The table below lists the effective electron mass, effective hole mass and band gap of 8 crystals that contain oxygen, as calculated with LDA in Quantum ESPRESSO 7.5. All structures entered the calculations in the form obtained from an earlier relaxation with PBE. The mean atomic mass requires no calculation of the kind described above, since it is fixed by the formula.

```
crystal            electron mass (mₑ)  hole mass (mₑ)  mean atomic mass (u)  band gap (eV)
Na2GaCoO4 (P-3m1)               1.829            7.00                  29.8            0.9
Mg4NbInO8 (I-4)                 0.406            3.59                  30.9            2.5
SrZrO3 (I4/mcm)                 0.678            2.28                  45.4            3.6
ScInSiGeO7 (P1)                 0.431            2.08                  33.9            3.0
MgSiO3 (R3c)                    0.436            1.79                  20.1            5.1
ScInGe2O7 (C2)                  0.359            1.51                  37.9            2.6
ScTaPb2O6 (Amm2)                0.359            0.61                  73.6            2.8
PbZrO3 (Amm2)                   0.355            0.61                  69.3            2.6
```

A larger effective hole mass is generally accompanied by a larger effective electron mass in this table. Consider, as a counterexample, Mg4NbInO8 and MgSiO3. The effective hole mass is 3.59 mₑ for Mg4NbInO8 and 1.79 mₑ for MgSiO3, whereas the effective electron mass is 0.406 mₑ and 0.436 mₑ, so the effective electron mass of Mg4NbInO8 is smaller despite its larger effective hole mass.